Crystals that contain rhodium: Fermi velocity and formation energy

This table gives the Fermi velocity and formation energy of 12 crystals that contain rhodium as calculated with PBEsol in VASP 6.6.1.

| crystal | structure | mean Fermi velocity (×10⁵ m/s) | formation energy (eV/atom) |
|---|---|---|---|
| CoRh2 | fluorite | 2.14 | 0.5362 |
| PdRh3 | Imm2 | 2.57 | 0.1108 |
| Ti3Rh | Cu3Au type | 2.59 | -0.2760 |
| Co2NiRh | Pmm2 | 2.83 | 0.0385 |
| Co3Rh | R-3m | 2.86 | 0.0893 |
| AlNiCuRh | P4mm | 2.92 | -0.2391 |
| TiAlCuRh | P4mm | 3.18 | -0.5630 |
| Cu2PtRh | R3m | 3.36 | 0.0082 |
| Pt3Rh | Cmmm | 3.42 | 0.0006 |
| CdPtRhBi | F-43m | 3.46 | -0.0330 |
| TiRh | CsCl type | 3.54 | -0.7220 |
| TiRh | R-3m | 4.31 | -0.4765 |

Of all crystals in the table, CoRh2 has the highest formation energy, at 0.5362 eV/atom, and TiRh (CsCl type) the lowest, at -0.7220 eV/atom. In most pairs of crystals, the one with the higher Fermi velocity has the lower formation energy. The Fermi velocity of Cu2PtRh is higher than that of Ti3Rh, 3.36 ×10⁵ m/s compared with 2.59 ×10⁵ m/s, and still its formation energy is higher: 0.0082 eV/atom for Cu2PtRh, -0.2760 eV/atom for Ti3Rh. Averaged over the 4 crystals that contain titanium, the formation energy is -0.5094 eV/atom, and over the remaining ones it is 0.0639 eV/atom.

Whether each of these crystals can actually be made is not something these calculations answer. Some of them exist only on paper.